## Calculated outward shift of the neighbours and maximum shift of a host atom of zinc vacancies

The following 11 zinc vacancies were calculated with Stillinger-Weber in LAMMPS, and the table gives their outward shift of the neighbours and maximum shift of a host atom.

| crystal | crystal structure | defect | mean outward shift of neighbours (Å) | max. shift of a host atom (Å) |
|---|---|---|---|---|
| ZnHgSeS | P3m1 | Zn vacancy (next to 3 S and 1 Se), cell of 31 atoms | 0.188 | 0.25 |
| Zn4Te2SeS | Amm2 | Zn vacancy (next to 2 S and 2 Te), cell of 31 atoms | -0.034 | 0.27 |
| Zn3HgTe2Se2 | Pmm2 | Zn vacancy (site 3 of 3), cell of 31 atoms | -0.104 | 0.34 |
| Zn5CdS6 | P3m1 | Zn vacancy (site 2 of 5), cell of 35 atoms | -0.327 | 0.35 |
| Zn5Se4S | R3m | Zn vacancy (site 5 of 5), cell of 29 atoms | -0.358 | 0.38 |
| ZnHgSe2 | P3m1 | Zn vacancy (site 3 of 3), cell of 35 atoms | -0.378 | 0.39 |
| Zn3Cd2Se4S | R3m | Zn vacancy (site 1 of 3), cell of 29 atoms | -0.365 | 0.40 |
| Zn5HgSe6 | Pm | Zn vacancy (site 1 of 5), cell of 23 atoms | -0.363 | 0.42 |
| Zn3Te2Se | P3m1 | Zn vacancy (site 4 of 6), cell of 35 atoms | -0.386 | 0.42 |
| Zn5Te2Se2S | R3m | Zn vacancy (next to 4 Te), cell of 29 atoms | -0.369 | 0.43 |
| Zn2CdHg2Te5 | Cm | Zn vacancy (site 1 of 2), cell of 29 atoms | -0.429 | 0.46 |

At the upper end of the outward shift of the neighbours range is the Zn vacancy in ZnHgSeS with 0.188 Å. At the lower end is the Zn vacancy in Zn2CdHg2Te5 with -0.429 Å. A larger outward shift of the neighbours mostly goes with a smaller maximum shift of a host atom in this set. A counterexample is the Zn vacancy in Zn5HgSe6 against the Zn vacancy in ZnHgSe2: its outward shift of the neighbours is larger (-0.363 Å against -0.378 Å), but its maximum shift of a host atom of 0.42 Å is larger than the 0.39 Å of the Zn vacancy in ZnHgSe2.